# Computed electronic permittivity and effective hole mass of crystals of space group Cmmm that contain oxygen

The table below lists 10 crystals of space group Cmmm that contain oxygen together with their electronic permittivity and effective hole mass, all of which were calculated with PBEsol in VASP 6.6.1.

```
crystal    electronic relative permittivity  hole mass (mₑ)
BaSrO4                                  3.5           2.513
Ta2O5                                   5.5           2.181
ZrSnO4                                  4.7           1.686
ZrSi3O8                                 4.1           1.660
ZrGe2SnO8                               4.7           1.539
HfGe2SnO8                               4.6           1.506
TiGe2SnO8                               5.2           1.464
SnTeO4                                  7.0           0.605
Y4TeSeO4                                6.8           0.472
TaBiO4                                  6.9           0.392
```

On the whole, the effective hole mass and the electronic permittivity move in opposite directions: where the effective hole mass is larger, the electronic permittivity is mostly lower, with some exceptions. Ta2O5 and HfGe2SnO8 run against this tendency. Ta2O5 has the larger effective hole mass (2.181 mₑ against 1.506 mₑ), while its electronic permittivity of 5.5 is higher than the 4.6 of HfGe2SnO8.